**Minimum direct gap and effective electron mass of crystals of four elements**

For 16 crystals of four elements, minimum direct gap and effective electron mass were computed at the MS2 level with VASP, as listed below. The calculations used structures previously relaxed with r2SCAN. Unlike the other columns, mean atomic mass follows directly from the formula.

| crystal | structure | minimum direct gap (eV) | electron mass (mₑ) | mean atomic mass (u) |
|---|---|---|---|---|
| BaSrHf2O6 | Imm2 | 4.117 | 0.6 | 67.79 |
| AlAgSnTe4 | I-4 | 1.114 | 0.4 | 109.14 |
| Cs2Cd2Br3Cl3 | Pmm2 | 1.556 | 0.2 | 83.67 |
| BaSrTi2O6 | P4/mmm | 2.400 | 0.6 | 41.67 |
| Al3Ga3Sb4As2 | Cm | 0.716 | 0.1 | 77.25 |
| La2AlInO6 | R-3 | 4.677 | 0.7 | 51.56 |
| TaNb2VO10 | Pm | 2.248 | 1.8 | 41.26 |
| YScGaN3 | C2/m | 1.275 | 0.4 | 40.93 |
| ZrHfTi2O8 | Pm | 3.777 | 1.4 | 41.12 |
| RbSn2P3O12 | R-3 | 4.286 | 0.5 | 33.77 |
| Hf2SiGeO8 | I-4 | 5.053 | 1.4 | 48.81 |
| Cs2Sn2Br3Cl3 | Pmm2 | 0.984 | 0.2 | 84.93 |
| YScAlN3 | C2/m | 1.359 | 0.3 | 33.81 |
| YScInN3 | C2/m | 1.322 | 0.4 | 48.45 |
| BaSrHf2O6 | P4/mmm | 4.176 | 0.5 | 67.79 |
| Ti2InAgO6 | I-42m | 1.619 | 0.4 | 41.44 |

As a rule, the entries with larger effective electron masses also show larger minimum direct gaps. Compare TaNb2VO10 with RbSn2P3O12: effective electron mass 1.8 mₑ and 0.5 mₑ, minimum direct gap 2.248 eV and 4.286 eV. Here the larger effective electron mass comes with the smaller minimum direct gap. YScAlN3 1.359 eV, YScGaN3 1.275 eV, YScInN3 1.322 eV. The minimum direct gap does not change in one direction down the group. The 9 crystals that contain oxygen have a mean minimum direct gap of 3.595 eV, the others one of 1.189 eV. The minimum direct gap ranges from 0.716 eV for Al3Ga3Sb4As2 to 5.053 eV for Hf2SiGeO8.